For 19 films that contain tin, the work function and surface energy given below were calculated with PBEsol using GPAW.

```
crystal           crystal structure    film  work function (eV)  surface energy (J/m²)
Rh2IrSn(100)                 I4/mmm   5.9 Å                 4.9                   1.95
SnGeSiC(11-20)                  R3m   5.6 Å                 4.8                   1.23
Si3Ge3SnC(010)                   Cm   9.6 Å                 4.7                   1.16
NiAuPdSn(11-20)                P3m1   6.0 Å                 4.7                   1.14
HgPtSn(110)            half-Heusler   6.8 Å                 4.6                   0.86
RuSn2(101)                   I4/mcm   4.2 Å                 4.5                   1.21
NiPdSn2(100)                 Pmn2_1   7.7 Å                 4.5                   1.30
Ru2SnSeS2(010)                   Pc  18.1 Å                 4.4                   1.14
NiCuAgSn(110)                 F-43m   4.4 Å                 4.3                   1.06
Sn2TeS(11-20)                  R-3m   6.4 Å                 4.3                   0.51
Ge4SnC(11-20)                  P3m1   5.8 Å                 4.3                   0.28
Ag2PdSn(11-20)                 P3m1   7.7 Å                 4.2                   0.81
GeSnPb3C3(11-20)               P3m1   5.9 Å                 4.2                   0.25
InCuAgSn(100)                Pmn2_1   6.2 Å                 4.2                   0.79
SnPb2Se3(11-20)               P-3m1   6.4 Å                 4.1                   0.56
SnSe(110)                 rock salt  10.6 Å                 4.1                   0.47
Li2AuSn(110)                  F-43m   4.6 Å                 3.9                   0.74
SnPb2TeSe2(010)                Immm   6.5 Å                 3.7                   0.54
LiMgPtSn(110)                 F-43m   9.1 Å                 3.6                   1.04
```

Where the work function is larger, the surface energy is usually higher too. One departure from the trend concerns Ge4SnC(11-20) and LiMgPtSn(110). The work function is 4.3 eV for Ge4SnC(11-20) and 3.6 eV for LiMgPtSn(110), while the surface energy is 0.28 J/m² and 1.04 J/m² respectively, so the surface energy of Ge4SnC(11-20) is lower. Averaged over the 3 crystals that contain lead, the surface energy is 0.45 J/m², compared with 0.98 J/m² for the remaining entries.